# Crystals of space group Pmn2_1 and their calculated formation energy and volume per atom

For 9 crystals of space group Pmn2_1 we calculated the formation energy and volume per atom with r2SCAN+D3(BJ)-ATM in the unnamed plane-wave code, and the table collects the results. The column with the mean atomic mass needs no calculation at all. You can read it off the formula.

```
crystal,formation energy (eV/atom),mean atomic mass (u),volume per atom (Å³)
Ag3AsS4,-0.200,65.85,21.96
GaInSb2,-0.202,107.02,31.47
In2AsP,-0.366,83.88,26.77
Ga2AsP,-0.479,61.34,21.22
WSe2,-0.528,113.93,21.49
ZnAg2SnS4,-0.538,66.01,22.66
Al2AsP,-0.666,39.96,21.46
In2SeS,-0.698,85.17,25.51
Zr2SO3,-3.075,43.75,11.97
```

As a rough pattern, crystals with a larger volume per atom also tend to have a higher mean atomic mass, though not every pair follows it. Not every pair fits. For In2AsP the volume per atom is 26.77 Å³ and for WSe2 it is 21.49 Å³, so In2AsP is ahead there. Its mean atomic mass, however, is lower: 83.88 u for In2AsP, 113.93 u for WSe2. WSe2 (21.49 Å³) and Al2AsP (21.46 Å³) are close in volume per atom. In mean atomic mass they are clearly apart, at 113.93 u and 39.96 u.